Calculated maximum atomic spin moment and density of states near the Fermi level of iridium-doped crystals

For 6 iridium-doped crystals, the maximum atomic spin moment and density of states near the Fermi level were calculated with PBEsol, using VASP. The results are collected in the following table.

| crystal | crystal structure | defect | max. spin moment of an atom (μB) | DOS within 0.4 eV of the Fermi level (states/eV per atom) |
|---|---|---|---|---|
| MnNi4Pd2Pt | P4mm | Ir-doped, cell of 32 atoms | 3.4 | 1.38 |
| FeRh | CsCl type | Ir-doped, cell of 32 atoms | 3.1 | 1.11 |
| FeNi3 | Cu3Au type | Ir-doped, cell of 32 atoms | 2.8 | 0.93 |
| MnAlCo2 | Heusler | Ir-doped, cell of 32 atoms | 2.6 | 0.68 |
| MnCoGe2 | P6/mmm | Ir-doped, cell of 36 atoms | 1.9 | 0.65 |
| TiAlCo2 | Heusler | Ir-doped, cell of 32 atoms | 0.6 | 0.57 |

Without exception, the crystals fell in the same order whether they were ranked by the maximum atomic spin moment or by the density of states near the Fermi level. Among the crystals of the table, Ir-doped MnNi4Pd2Pt had the highest density of states near the Fermi level, at 1.38 states/eV per atom, and Ir-doped TiAlCo2 the lowest, at 0.57 states/eV per atom.